The table below gives the lattice parameter a and density of 9 crystals of space group Im-3m, calculated with optB88-vdW in VASP. Unlike the other columns, the mean atomic mass is taken from the formula, not calculated.

| crystal | a (Å) | density (g/cm³) | mean atomic mass (u) |
|---|---|---|---|
| Mn3AlCo4 | 5.6776 | 7.8 | 53 |
| Mn3AlNi4 | 5.8011 | 7.3 | 53 |
| Mn3AlIr4 | 6.0653 | 14.3 | 120 |
| V3Mo5 | 6.1826 | 8.9 | 79 |
| Mn3AlPt4 | 6.2188 | 13.4 | 122 |
| Ti3Mo5 | 6.3046 | 8.3 | 78 |
| W3Mo5 | 6.3322 | 13.5 | 129 |
| Ta3Mo5 | 6.4194 | 12.8 | 128 |
| Au5W3 | 6.5087 | 18.5 | 192 |

On the whole, the mean atomic mass and the lattice parameter a rise together: a higher mean atomic mass mostly goes with a larger lattice parameter a. The trend does not hold for Mn3AlIr4 and Ti3Mo5. Although Mn3AlIr4 has a higher mean atomic mass (120 u versus 78 u), its lattice parameter a is smaller, at 6.0653 Å compared with 6.3046 Å. The lattice parameter a ranges from 5.6776 Å for Mn3AlCo4 to 6.5087 Å for Au5W3.